### Films with (001) faces: ionisation energy, electron affinity and band gap

Here you find 9 films with (001) faces with their ionisation energy, electron affinity and band gap, all calculated with PBEsol using VASP. Before these calculations, I relaxed the crystal structures with a different method, PBE.

```json
[
  {"crystal": "HfSnO4(001)", "crystal structure": "P2_1/c", "film": "10.8 Å", "ionisation energy (eV)": 6.71, "electron affinity (eV)": 4.54, "band gap (eV)": 2.18},
  {"crystal": "ScNbO4(001)", "crystal structure": "I4_1/a", "film": "5.3 Å", "ionisation energy (eV)": 7.16, "electron affinity (eV)": 3.46, "band gap (eV)": 3.70},
  {"crystal": "Mg2ZnO3(001)", "crystal structure": "Immm", "film": "4.5 Å", "ionisation energy (eV)": 3.96, "electron affinity (eV)": 3.59, "band gap (eV)": 0.37},
  {"crystal": "KBr(001)", "crystal structure": "rock salt", "film": "10.1 Å", "ionisation energy (eV)": 5.90, "electron affinity (eV)": 1.67, "band gap (eV)": 4.23},
  {"crystal": "LaAsO3(001)", "crystal structure": "P2_1/m", "film": "18.2 Å", "ionisation energy (eV)": 5.09, "electron affinity (eV)": 2.47, "band gap (eV)": 2.62},
  {"crystal": "GeO2(001)", "crystal structure": "P4_2/mnm", "film": "5.8 Å", "ionisation energy (eV)": 8.15, "electron affinity (eV)": 6.00, "band gap (eV)": 2.16},
  {"crystal": "PbS(001)", "crystal structure": "rock salt", "film": "15.0 Å", "ionisation energy (eV)": 4.48, "electron affinity (eV)": 3.69, "band gap (eV)": 0.79},
  {"crystal": "AgCl(001)", "crystal structure": "rock salt", "film": "5.6 Å", "ionisation energy (eV)": 5.86, "electron affinity (eV)": 4.57, "band gap (eV)": 1.29},
  {"crystal": "SiGe(001)", "crystal structure": "Pmma", "film": "16.8 Å, H-capped", "ionisation energy (eV)": 4.61, "electron affinity (eV)": 3.86, "band gap (eV)": 0.74}
]
```

- Of all entries, KBr(001) has the largest band gap, at 4.23 eV, and Mg2ZnO3(001) the smallest, at 0.37 eV.
- I see a tendency for band gap and ionisation energy to go up together, with some exceptions.
- There are exceptions, such as KBr(001) and GeO2(001): KBr(001) has the larger band gap (4.23 eV against 2.16 eV), yet its ionisation energy is lower (5.90 eV against 8.15 eV).